For 14 films that contain zirconium, the surface energy and work function were calculated with PBE in SIESTA, and the results are collected in the table.

```
crystal          crystal structure   film  surface energy (J/m²)  work function (eV)
ZrN(001)                 rock salt  6.9 Å                  1.462                2.02
Zr6CN5(100)                   C2/m  4.9 Å                  2.709                2.39
ZrHfNbN3(11-20)               P3m1  9.6 Å                  2.491                2.68
ZrTaCN(11-20)                 P3m1  6.3 Å                  3.015                3.01
Zr2TiN3(10-10)               P-3m1  5.5 Å                  2.632                3.01
ZrHfN2(11-20)                P-6m2  4.8 Å                  2.598                3.13
LuZrSb(100)                 I4/mmm  8.5 Å                  1.382                3.26
Zr2CuOs(110)                P4/mmm  9.2 Å                  1.821                3.40
MgZrN2(10-10)                 R-3m  5.6 Å                  3.010                3.56
ZrTiSi2(010)                Pmc2_1  5.2 Å                  2.335                3.63
ZrTiSi4(110)                  F222  8.6 Å                  2.070                3.67
ZrNiSi2(100)                Pmn2_1  7.7 Å                  1.446                3.83
ZrTaIr2Si2(100)             Pmn2_1  3.9 Å                  2.498                3.85
ZrCo2Si2(100)               I4/mmm  9.3 Å                  2.710                4.25
```

Among these crystals, the work function is largest for ZrCo2Si2(100) and smallest for ZrN(001), at 4.25 eV and 2.02 eV respectively. There is no obvious connection here between the surface energy and the work function. Zr6CN5(100) and ZrCo2Si2(100) have nearly the same surface energy (2.709 J/m² and 2.710 J/m²) but clearly different values of the work function: 2.39 eV and 4.25 eV.